Listed below are 12 tungsten vacancies with their maximum shift of a host atom and outward shift of the neighbours, as obtained from rev-vdW-DF2 calculations in VASP 6.6.1.

| crystal | crystal structure | defect | max. shift of a host atom (Å) | mean outward shift of neighbours (Å) |
|---|---|---|---|---|
| WTeSe | P6_3mc | W vacancy, cell of 23 atoms | 0.4 | 0.00 |
| NbWTeSe3 | P3m1 | W vacancy, cell of 23 atoms | 0.3 | 0.01 |
| W3MoTe4Se4 | P3m1 | W vacancy (next to 6 Se), cell of 35 atoms | 0.1 | 0.06 |
| NbWTe3S | P3m1 | W vacancy, cell of 23 atoms | 0.2 | 0.01 |
| W2SeS3 | P3m1 | W vacancy (next to 6 S), cell of 23 atoms | 0.1 | 0.02 |
| NbW2MoSe8 | Pmm2 | W vacancy (site 2 of 2), cell of 23 atoms | 0.0 | -0.02 |
| W2TeSe3 | P3m1 | W vacancy (site 3 of 4), cell of 35 atoms | 0.2 | -0.05 |
| WO2 | P6_3/mmc | W vacancy, cell of 23 atoms | 0.1 | 0.07 |
| W2Se3S | P-3m1 | W vacancy (next to 6 Se), cell of 35 atoms | 0.0 | -0.04 |
| W2Mo2SeS7 | P3m1 | W vacancy (next to 3 S and 3 Se), cell of 35 atoms | 0.1 | -0.03 |
| W2TeS3 | P3m1 | W vacancy (next to 6 S), cell of 23 atoms | 0.1 | 0.04 |
| W2TeSeS2 | P3m1 | W vacancy (next to 3 S and 3 Se), cell of 23 atoms | 0.1 | 0.00 |

In this set, the maximum shift of a host atom shows no clear dependence on the outward shift of the neighbours. Splitting the table into the 9 crystals that contain selenium and the rest gives a mean outward shift of the neighbours of -0.01 Å for the first group and 0.04 Å for the second.